Below are LDA values of mean nearest-neighbour distance and band gap for 15 crystals of space group R-3 that contain oxygen, all calculated with VASP.

| crystal | mean nearest-neighbour distance (Å) | band gap (eV) |
|---|---|---|
| ScAlO3 | 1.9062 | 4.45 |
| Sc3GaO6 | 1.9944 | 4.13 |
| FeAuC2O6 | 1.4668 | 0.00 |
| YAlO3 | 1.9511 | 4.71 |
| TiZnO3 | 1.8908 | 2.97 |
| LaAlO3 | 1.9824 | 4.05 |
| MnCoC2O6 | 1.4463 | 0.00 |
| La2AlGaO6 | 1.9992 | 4.23 |
| LuAlO3 | 1.9385 | 4.80 |
| ZnSnO3 | 2.0114 | 1.55 |
| In2O3 | 2.1061 | 1.28 |
| LiNbO3 | 1.9243 | 3.92 |
| Al2O3 | 1.8402 | 6.10 |
| AlAgC2O6 | 1.4568 | 3.06 |
| GaInO3 | 1.9709 | 1.91 |

The largest mean nearest-neighbour distance in the table belongs to In2O3 (2.1061 Å), the smallest mean nearest-neighbour distance to MnCoC2O6 (1.4463 Å). No clear trend connects band gap with mean nearest-neighbour distance in this set. In the series ScAlO3 1.9062 Å, YAlO3 1.9511 Å, LaAlO3 1.9824 Å, one element moves down its group, and the mean nearest-neighbour distance increases with every step.